## Calculated defect formation energy, maximum shift of a host atom and density of states near the Fermi level of hydrogen interstitials

The defect formation energy, maximum shift of a host atom and density of states near the Fermi level of 13 hydrogen interstitials were calculated with PBE, using GPAW, and are collected in the table.

```
crystal,crystal structure,defect,defect formation energy (eV),max. shift of a host atom (Å),DOS within 0.4 eV of the Fermi level (states/eV per atom)
LaB6,Pm-3m,"H interstitial, cell of 29 atoms",1.401,0.03,0.13
SrGa2H2,P-3m1,"H interstitial, cell of 31 atoms",1.215,0.38,0.11
TaNbGa6,C2/m,"H interstitial, cell of 25 atoms",1.134,0.13,0.28
TaNbC2,P-6m2,"H interstitial, cell of 37 atoms",1.065,0.07,0.39
TaGe2,P6_222,"H interstitial, cell of 28 atoms",0.898,0.19,0.33
Ga2Ag,P4/mmm,"H interstitial, cell of 25 atoms",0.825,0.31,0.31
Ti2SiGe,Pmmm,"H interstitial, cell of 33 atoms",0.820,0.18,0.63
LiGa3,R-3m,"H interstitial, −1.6% biaxial strain in the (111) plane, cell of 37 atoms",0.793,0.20,0.33
Cu,fcc,"H interstitial, cell of 28 atoms",0.492,0.04,0.29
Si2GeC,P3m1,"H interstitial, cell of 37 atoms",0.368,1.18,0.18
TaSiC2,P3m1,"H interstitial, cell of 33 atoms",-0.093,0.05,0.25
Li,hcp,"H interstitial, cell of 49 atoms",-0.528,0.12,0.43
SrLi4,P6_3/mmc,"H interstitial, cell of 31 atoms",-0.626,0.39,0.60
```

The H interstitial in Si2GeC has the largest maximum shift of a host atom in the table (1.18 Å) and the H interstitial in LaB6 the smallest (0.03 Å). No consistent trend connects the maximum shift of a host atom with the defect formation energy in the table. For the 3 crystals that contain germanium, the mean maximum shift of a host atom is 0.52 Å. The remaining crystals give 0.17 Å.

We treat the defects as neutral. Their energies refer to exchange of atoms with the pure elements.